For 13 crystals that contain aluminium, the band gaps were calculated with optB88-vdW using CP2K, and the results are collected in the following table. All structures entering these calculations had previously been relaxed with PBE+D3(BJ). The column for the mean atomic mass requires no calculation, as its values are determined by the chemical formula alone.

| crystal | mean atomic mass (u) | band gap (eV) |
|---|---|---|
| Al2GaInTeSe3 (Cm) | 75 | 1.1 |
| Zr2AlPd3Cl2 (I-4m2) | 75 | 0.0 |
| AlBAs2 (P3m1) | 47 | 0.0 |
| AlB2As3 (P-6m2) | 46 | 0.0 |
| Al2SeS (R3m) | 41 | 1.3 |
| Al4SeS3 (P3m1) | 35 | 1.4 |
| Al2InBN4 (Cm) | 29 | 1.7 |
| AlBP2 (P3m1) | 25 | 0.0 |
| Al3B5P8 (P3m1) | 24 | 0.0 |
| ScAl2BN4 (Cm) | 21 | 2.0 |
| AlBN2 (P3m1) | 16 | 1.6 |
| AlB3N4 (Pmm2) | 14 | 2.7 |
| AlB7N8 (Imm2) | 13 | 2.3 |

The mean atomic mass and the band gap broadly move in opposite directions. Where the mean atomic mass is higher, the band gap is usually smaller. A counterexample is provided by Al2SeS, whose mean atomic mass of 41 u is higher than the 24 u of Al3B5P8, while its band gap of 1.3 eV is larger than that of Al3B5P8, which is 0.0 eV.